# Debye temperature and maximum zone-centre phonon frequency without LO shift of crystals of space group P4/mmm

The table holds Debye temperature and maximum zone-centre phonon frequency without LO shift for 10 crystals of space group P4/mmm. The values come from PET-OMat-S calculations run in UPET 0.3.1.

| crystal | elastic Debye temperature (K) | max. phonon at Γ, no LO shift (cm⁻¹) |
|---|---|---|
| Ba2TaFeO6 | 488 | 690 |
| CoPdSi2 | 262 | 378 |
| TaAl2Ru3 | 449 | 372 |
| LiPSe2 | 320 | 344 |
| Cr3Re | 472 | 301 |
| AlCu2W | 393 | 292 |
| MnFeNi6 | 487 | 283 |
| ZnFeCo2 | 437 | 280 |
| NbMo | 331 | 247 |
| ZnSnSeS | 267 | 139 |

In this table, Debye temperature and maximum zone-centre phonon frequency without LO shift show no clear relation. The Debye temperature hardly separates CoPdSi2 (262 K) from ZnSnSeS (267 K). Their maximum zone-centre phonon frequency without LO shift does: 378 cm⁻¹ against 139 cm⁻¹. The highest maximum zone-centre phonon frequency without LO shift in the table belongs to Ba2TaFeO6 (690 cm⁻¹), the lowest to ZnSnSeS (139 cm⁻¹).